Formation energy and band gap of crystals of space group P4/mmm

Using GPAW with r2SCAN, we computed the formation energy and band gap of 8 crystals of space group P4/mmm, and the table reports the results. Only the mean atomic mass is not a computed quantity here, as it is determined by the formula.

| crystal | formation energy (eV/atom) | mean atomic mass (u) | band gap (eV) |
|---|---|---|---|
| Mg2SO | -1.9366 | 24.17 | 4.03 |
| ZrTiCN | -1.4214 | 41.28 | 0.00 |
| ScCr2CuS4 | -0.7548 | 42.59 | 0.00 |
| Ba2TaAlO6 | -3.2079 | 57.86 | 1.27 |
| ZrTi2Pb3O9 | -2.5405 | 63.50 | 1.96 |
| ScTaPb2O6 | -2.5421 | 73.63 | 2.44 |
| Cd3SnTe4 | -0.3639 | 120.79 | 0.00 |
| Ti2TaAlW4 | 0.0972 | 129.88 | 0.00 |

Taking only the 4 crystals that contain oxygen, the mean band gap comes to 2.42 eV. Over all other entries it is 0.00 eV. A higher formation energy is mostly accompanied by a smaller band gap in this set, though not in every case. Mg2SO runs against this trend. Its formation energy is higher than that of Ba2TaAlO6 (-1.9366 eV/atom against -3.2079 eV/atom), yet its band gap is larger (4.03 eV against 1.27 eV).

Calculations of this kind do not show whether all of these crystals can be made, and some of them exist only on paper.